Crystals that contain oxygen and their volume per atom and net spin moment per atom

The table we put together listed the volume per atom and net spin moment per atom of 10 crystals that contain oxygen, all calculated with PBE+U in VASP.

\begin{tabular}{lrrr}
\hline
crystal & structure & volume per atom (Å³) & net moment per atom (μB) \\
\hline
Sr5Cr4MoO15 & P1 & 12.10 & 0.0 \\
Sr3MnCr2O9 & P6\_3/mmc & 11.98 & 0.0 \\
HfCo2O5 & Cmcm & 12.24 & 0.0 \\
Mg2Ta2Mn2O9 & P-3c1 & 11.64 & 0.0 \\
Li3Co3OF7 & Cm & 11.17 & 0.2 \\
Ba2Sc2CoO6 & Fmmm & 16.12 & 0.3 \\
Sr4Mn2TlO9 & Fmm2 & 14.04 & 0.4 \\
CaMn2SnO6 & Amm2 & 11.60 & 0.7 \\
V4GeO7 & P6\_3 & 11.54 & 0.8 \\
Mn3BiO6 & P6\_3mc & 12.54 & 1.2 \\
\hline
\end{tabular}

Ba2Sc2CoO6 stood out with the largest volume per atom of the set, 16.12 Å³, and Li3Co3OF7 with the smallest volume per atom, 11.17 Å³. Between volume per atom and net spin moment per atom we found no clear relation in this table. With almost equal volumes per atom (11.64 Å³ for Mg2Ta2Mn2O9, 11.54 Å³ for V4GeO7), the two still differed clearly in net spin moment per atom, 0.0 μB against 0.8 μB.